The table lists density, lattice parameter a and formation energy for 8 crystals of space group P3m1 that contain tin, all calculated with rev-vdW-DF2 in VASP 6.6.1.

| crystal | density (g/cm³) | a (Å) | formation energy (eV/atom) |
|---|---|---|---|
| SnPb2I6 | 5.7 | 4.541 | -0.9008 |
| Cu2SnPbTe5 | 7.3 | 4.130 | -0.0864 |
| ZrSnTe4 | 6.3 | 4.039 | -0.4744 |
| Cu2SnPbSe5 | 7.0 | 3.876 | -0.2044 |
| Li2SnPbS5 | 4.5 | 3.773 | -0.6481 |
| Cu2SnPbS5 | 5.8 | 3.712 | -0.2921 |
| Mg2ZnSnO5 | 4.8 | 3.316 | -2.0300 |
| Cu2Ag5Sn5 | 8.5 | 3.180 | 0.1408 |

The formation energy and the lattice parameter a did not follow each other in any clear way here. The largest lattice parameter a was found for SnPb2I6, at 4.541 Å. The smallest lattice parameter a was that of Cu2Ag5Sn5, at 3.180 Å. These results say nothing about whether each crystal can be made. Some of them exist only on paper.